# Lattice parameter a and maximum zone-centre phonon frequency without LO shift in crystals of space group P4/nmm that contain bismuth

For 10 crystals of space group P4/nmm that contain bismuth, the lattice parameter a and maximum zone-centre phonon frequency without LO shift were calculated with PET-OMat-S using UPET 0.3.1, and the results are collected in the following table.

| crystal | a (Å) | max. phonon at Γ, no LO shift (cm⁻¹) |
|---|---|---|
| Bi | 4.617 | 60.34 |
| ThBi2 | 4.534 | 108.03 |
| InBi | 4.891 | 128.80 |
| MgAuBi | 4.753 | 184.85 |
| MgCuBi | 4.469 | 196.45 |
| KMgBi | 4.960 | 233.52 |
| LiMgBi | 4.369 | 318.38 |
| NbSiBi | 3.742 | 342.79 |
| LaMnBiO | 4.373 | 351.29 |
| LiBeBi | 4.213 | 437.42 |

Among the crystals in the table, KMgBi has the largest lattice parameter a, at 4.960 Å, and NbSiBi the smallest, at 3.742 Å. The maximum zone-centre phonon frequency without LO shift and the lattice parameter a tend to move in opposite directions: most crystals with a higher maximum zone-centre phonon frequency without LO shift have a smaller lattice parameter a. The comparison of KMgBi with ThBi2 runs against this pattern. Although KMgBi has a higher maximum zone-centre phonon frequency without LO shift (233.52 cm⁻¹ versus 108.03 cm⁻¹), its lattice parameter a of 4.960 Å is larger than that of ThBi2 (4.534 Å).